For 6 point defects in crystals that contain nitrogen, we worked out the maximum atomic spin moment, outward shift of the neighbours, maximum gap near the Fermi level and maximum shift of a host atom. The method was PBE, and the program was Quantum ESPRESSO. The table shows the values.

```
crystal     crystal structure                                               defect  max. spin moment of an atom (μB)  mean outward shift of neighbours (Å)  max. gap near the Fermi level (eV)  max. shift of a host atom (Å)
Si3Ge3N8                   Pm           Si vacancy (site 1 of 3), cell of 27 atoms                              0.26                                   0.4                                2.09                           0.87
InAlN2                 Pmc2_1                         Al vacancy, cell of 31 atoms                              0.47                                   0.3                                0.73                           0.36
Si3N4                   I-43d                         Si vacancy, cell of 27 atoms                              0.42                                   0.1                                3.28                           0.16
Si5GeN8                    Pm           Si vacancy (site 3 of 5), cell of 27 atoms                              0.62                                   0.1                                3.01                           0.19
Li16Nb2N8O                R-3  Li vacancy (next to 5 Li and 4 N), cell of 26 atoms                              0.20                                  -0.1                                3.36                           0.30
BN                          –                   N vacancy, sheet, cell of 31 atoms                              0.05                                  -0.1                                2.73                           0.10
```

In most cases, a larger outward shift of the neighbours goes with a larger maximum shift of a host atom. There may be exceptions. Compare the Si vacancy in Si3N4 with the Li vacancy in Li16Nb2N8O. The outward shift of the neighbours is larger for the Si vacancy in Si3N4 (0.1 Å) than for the Li vacancy in Li16Nb2N8O (-0.1 Å). But the maximum shift of a host atom of the Si vacancy in Si3N4 (0.16 Å) is smaller than that of the Li vacancy in Li16Nb2N8O (0.30 Å). The maximum shift of a host atom is largest for the Si vacancy in Si3Ge3N8, at 0.87 Å. It is smallest for the N vacancy in BN, at 0.10 Å.